## Crystals that contain selenium: band gaps

Calculated values of band gaps are tabulated for 7 crystals that contain selenium. The method is HLE17 and the program VASP 6.6.1. The crystal structures had previously been relaxed with HSE06+D3. The mean atomic mass column is obtained from the formula, not from the calculations.

```
crystal   structure  mean atomic mass (u)  band gap (eV)
W2TeSe2S       P3m1                   114          0.601
HfSe2     CdI2 type                   112          0.858
InSe          P-6m2                    97          0.935
MoSe2           R3m                    85          1.153
GaSe            R3m                    74          1.502
Se2C           Pnma                    57          2.748
Se2C       P4_2/mnm                    57          2.776
```

The band gap ranges from 0.601 eV for W2TeSe2S to 2.776 eV for Se2C (P4_2/mnm). On the whole, the mean atomic mass is lower where the band gap is larger.